### Minimum optical phonon frequency and maximum zone-centre phonon frequency without LO shift across crystals of space group Cmmm that contain oxygen

This table gives calculated minimum optical phonon frequency and maximum zone-centre phonon frequency without LO shift for 19 crystals of space group Cmmm that contain oxygen. The calculations used MACE-MPA-0 and were run in MACE 0.3.16. The mean atomic mass is set by the formula alone, not by the calculations.

| crystal | min. optical phonon at Γ (cm⁻¹) | mean atomic mass (u) | max. phonon at Γ, no LO shift (cm⁻¹) |
|---|---|---|---|
| CrSiO4 | 153 | 24.01 | 770.5 |
| Si2SnCO8 | −585 | 26.24 | 931.8 |
| TiNbV2O8 | −353 | 30.89 | 674.4 |
| Ca3Ti2SnO9 | −152 | 31.91 | 840.7 |
| ZrGeO4 | 135 | 37.98 | 742.1 |
| TiTeO4 | −279 | 39.91 | 574.4 |
| Sr3Ti2SnO9 | −175 | 41.42 | 774.2 |
| Mg3HgO4 | 87 | 42.19 | 555.5 |
| VCdO3 | −312 | 42.27 | 839.6 |
| NbRuO4 | −99 | 43.00 | 608.4 |
| Ba2SrTi3O9 | −201 | 43.32 | 732.7 |
| HfSiO4 | 145 | 45.10 | 834.3 |
| HfTiO4 | −188 | 48.39 | 758.4 |
| Ba3Ti2SnO9 | −267 | 51.36 | 694.0 |
| Ba3Ti2PbO9 | −306 | 57.26 | 686.9 |
| Ba3Zr2HfO9 | 75 | 61.13 | 738.6 |
| La2LuTaO7 | −122 | 67.79 | 707.4 |
| Ir3WO8 | 112 | 74.04 | 644.5 |
| TaSO | 33 | 76.34 | 569.0 |

CrSiO4 has the highest minimum optical phonon frequency in the table, at 153 cm⁻¹. Si2SnCO8 has the lowest minimum optical phonon frequency, at −585 cm⁻¹. In this set, the minimum optical phonon frequency and the mean atomic mass seem to vary independently of each other. Crystals that contain tin (4 of them) average −295 cm⁻¹ in minimum optical phonon frequency, against −75 cm⁻¹ for the remainder. A negative frequency in this table stands for an imaginary one. It means the structure is not stable in this form.